Table of density of states near the Fermi level and maximum atomic spin moment for point defects in crystals that contain lithium

The density of states near the Fermi level and maximum atomic spin moment in this table rest on calculations with PBE in SIESTA 5.4.2 and cover 6 point defects in crystals that contain lithium. A separate method, PBEsol, supplies the relaxed crystal structures used here.

<table>
<tr><th>crystal</th><th>crystal structure</th><th>defect</th><th>DOS within 0.4 eV of the Fermi level (states/eV per atom)</th><th>max. spin moment of an atom (μB)</th></tr>
<tr><td>LiInAg2</td><td>Heusler</td><td>Mn-doped, cell of 32 atoms</td><td>0.3</td><td>4.15</td></tr>
<tr><td>LiMg6MnO8</td><td>P4/mmm</td><td>Cl-doped, cell of 32 atoms</td><td>0.1</td><td>4.02</td></tr>
<tr><td>Li2FeCl4</td><td>Cmmm</td><td>Cl-on-Li antisite, cell of 28 atoms</td><td>0.4</td><td>3.78</td></tr>
<tr><td>LiMnAs</td><td>P4/nmm</td><td>C interstitial, cell of 25 atoms</td><td>0.2</td><td>3.72</td></tr>
<tr><td>Li2Fe2AsP</td><td>P4mm</td><td>Li-on-P antisite, cell of 24 atoms</td><td>0.5</td><td>1.88</td></tr>
<tr><td>LiTi2O4</td><td>Imm2</td><td>Mo-doped, cell of 35 atoms</td><td>0.2</td><td>0.93</td></tr>
</table>

At 0.5 states/eV per atom, the density of states near the Fermi level of the Li-on-P antisite in Li2Fe2AsP is the highest in the table. The lowest density of states near the Fermi level belongs to Cl-doped LiMg6MnO8, with 0.1 states/eV per atom. Knowing the maximum atomic spin moment of a crystal here says little about its density of states near the Fermi level. Compare the Cl-on-Li antisite in Li2FeCl4 and the C interstitial in LiMnAs. Their maximum atomic spin moments almost agree, 3.78 μB against 3.72 μB, but their densities of states near the Fermi level differ clearly, 0.4 states/eV per atom against 0.2 states/eV per atom.